A survey of point defects in crystals that contain titanium by calculated change in volume per atom, distance to the site's neighbours and density of states near the Fermi level

In what follows, 9 point defects in crystals that contain titanium are compared by their change in volume per atom, distance to the site's neighbours and density of states near the Fermi level, all calculated with PBE in VASP.

| crystal | crystal structure | defect | change in volume (%) | mean distance to neighbours (Å) | DOS within 0.4 eV of the Fermi level (states/eV per atom) |
|---|---|---|---|---|---|
| HfTiSi2Ge2 | F222 | 25% W | -2.395 | 2.748 | 0.32 |
| ZrTiAl2Sb2 | F222 | 8.33% As | -1.133 | 3.132 | 0.48 |
| TiSi2 | Fddd | Mo-doped, cell of 36 atoms | -0.498 | 2.681 | 0.33 |
| Ti2ZnPd | P4mm | Cu-doped, cell of 32 atoms | -0.476 | 2.882 | 0.69 |
| TiCoSi | P-62m | 11.1% As | 0.457 | 2.529 | 0.77 |
| ZrHf2Ti2N5 | Imm2 | 10% C | 0.705 | 2.183 | 0.37 |
| Ti2SnC | P6_3/mmc | 25% Ta | 0.837 | 2.207 | 0.51 |
| Ti6NbN7 | R-3m | 14.3% C | 0.902 | 2.153 | 0.42 |
| ZrTiN2 | R-3m | 25% Hf | 2.487 | 2.232 | 0.37 |

Between HfTiSi2Ge2 with 25% W and ZrTiN2 with 25% Hf lies the full spread in change in volume per atom, from -2.395 % to 2.487 %. A larger change in volume per atom is, for the most part, accompanied by a smaller distance to the site's neighbours. One exception is ZrTiN2 with 25% Hf: its change in volume per atom is larger than that of ZrHf2Ti2N5 with 10% C (2.487 % against 0.705 %), yet its distance to the site's neighbours, 2.232 Å, is larger than that of ZrHf2Ti2N5 with 10% C, 2.183 Å.